Computed minimum optical phonon frequency, formation energy and volume per atom for crystals that contain lead

What we had here were 12 crystals that contain lead, and for each of them we calculated the minimum optical phonon frequency, formation energy and volume per atom with LDA, using the unnamed plane-wave code.

```
crystal     structure  min. optical phonon at Γ (cm⁻¹)  formation energy (eV/atom)  volume per atom (Å³)
CdPbTe2          R-3m                             59.9                     −0.3024                 29.11
AuPb2          I4/mcm                             38.6                     −0.0886                 24.58
Si2Pb3C         I-4m2                             35.1                      0.9121                 24.98
SiGe2SnPb8     I4/mmm                             33.5                      0.1773                 29.40
Pb4ICl7            Pm                             23.9                     −1.2844                 25.36
GePb3            P2/m                             21.9                      0.1147                 26.94
TiRuPb2O6      P4/mmm                            −51.7                     −1.9489                 11.69
SrSn2PbO6      P4/mmm                            −93.5                     −2.0901                 13.06
CaSn2PbO6      P4/mmm                           −141.5                     −2.0270                 12.86
CaHf2PbO6      P4/mmm                           −162.1                     −3.1475                 13.37
CaZr2PbO6      P4/mmm                           −173.6                     −3.0842                 13.63
SrCaPb2O6       I-42m                           −180.5                     −1.9761                 13.86
```

There was a rough trend: a higher formation energy tended to come with a higher minimum optical phonon frequency. SiGe2SnPb8 and CdPbTe2 were among the cases that broke the trend. With 0.1773 eV/atom, SiGe2SnPb8 had a formation energy that was higher than the −0.3024 eV/atom of CdPbTe2, and still its minimum optical phonon frequency of 33.5 cm⁻¹ was lower than the 59.9 cm⁻¹ of CdPbTe2. We saw the same thing again with SrCaPb2O6 and SrSn2PbO6. Of the two, SrCaPb2O6 had the higher formation energy (−1.9761 eV/atom versus −2.0901 eV/atom), and still it had the lower minimum optical phonon frequency, −180.5 cm⁻¹ versus −93.5 cm⁻¹.

A negative entry in the phonon table was our way of marking an imaginary frequency. We took any such entry to mean the structure was not stable in this form.